For 10 crystals that contain indium, the formation energy, maximum zone-centre phonon frequency without LO shift and minimum optical phonon frequency were calculated in VASP 6.6.1 at the PBE level and are listed below.

| crystal | formation energy (eV/atom) | max. phonon at Γ, no LO shift (cm⁻¹) | min. optical phonon at Γ (cm⁻¹) |
|---|---|---|---|
| InCu2BiO4 (P2/m) | -0.997 | 607 | 33.8 |
| In4SbAs2P (P-42m) | -0.182 | 268 | 48.1 |
| GaInSbP (Pmm2) | -0.155 | 288 | 55.6 |
| AlGaInAs3 (Imm2) | -0.340 | 348 | 57.4 |
| GaInAsP (P-4m2) | -0.278 | 330 | 51.9 |
| RbInTe2 (I4/mcm) | -0.712 | 175 | 43.9 |
| LiInO2 (P-6m2) | -1.675 | 602 | 172.8 |
| GaIn2SbAs2 (P-3m1) | -0.005 | 134 | 49.1 |
| In3Sn (Cmmm) | 0.009 | 107 | 13.1 |
| GaInCu2O4 (P-3m1) | -1.186 | 692 | 47.4 |

The highest formation energy in the table belongs to In3Sn (0.009 eV/atom), the lowest to LiInO2 (-1.675 eV/atom). Where formation energy is higher, maximum zone-centre phonon frequency without LO shift is usually lower. Compare GaInSbP with RbInTe2. The formation energy of GaInSbP is higher (-0.155 eV/atom against -0.712 eV/atom), yet its maximum zone-centre phonon frequency without LO shift (288 cm⁻¹) is higher than that of RbInTe2 (175 cm⁻¹).